## Films with (010) faces: surface energy and work function

For 9 films with (010) faces, we calculated surface energy and work function with PBEsol in VASP. The results are in the table.

| crystal | crystal structure | film | surface energy (J/m²) | work function (eV) |
|---|---|---|---|---|
| Ta2W3(010) | Fmmm | 6.8 Å | 3.256 | 4.916 |
| Ta2W2Mo(010) | Fmm2 | 6.8 Å | 3.162 | 4.875 |
| TiNiS2(010) | Imm2 | 5.6 Å | 1.909 | 4.812 |
| WMo(010) | Cmmm | 8.9 Å | 3.314 | 4.793 |
| TiSi2(010) | Fddd | 6.1 Å | 2.149 | 4.742 |
| TaNb(010) | Cmmm | 13.9 Å | 2.443 | 4.713 |
| VW2Si6(010) | C2/m | 4.5 Å | 2.405 | 4.563 |
| Ta2GeTe(010) | Imm2 | 3.6 Å | 1.707 | 4.555 |
| Ta2NbC3(010) | Immm | 6.7 Å | 1.770 | 3.561 |

- The highest surface energy is found for WMo(010) (3.314 J/m²), the lowest surface energy for Ta2GeTe(010) (1.707 J/m²).
- In most cases, the crystal with the higher surface energy also has the larger work function.
- TaNb(010) and TiNiS2(010) break the trend. With 2.443 J/m², the surface energy of TaNb(010) is higher than the 1.909 J/m² of TiNiS2(010). The work function of TaNb(010) is smaller, though: 4.713 eV against 4.812 eV.
- WMo(010) and Ta2W2Mo(010) are also an exception. WMo(010) has the higher surface energy (3.314 J/m² against 3.162 J/m²), but its work function is smaller: 4.793 eV against 4.875 eV.
- The mean surface energy is 3.034 J/m² for the 4 crystals that contain tungsten and 1.996 J/m² for the rest.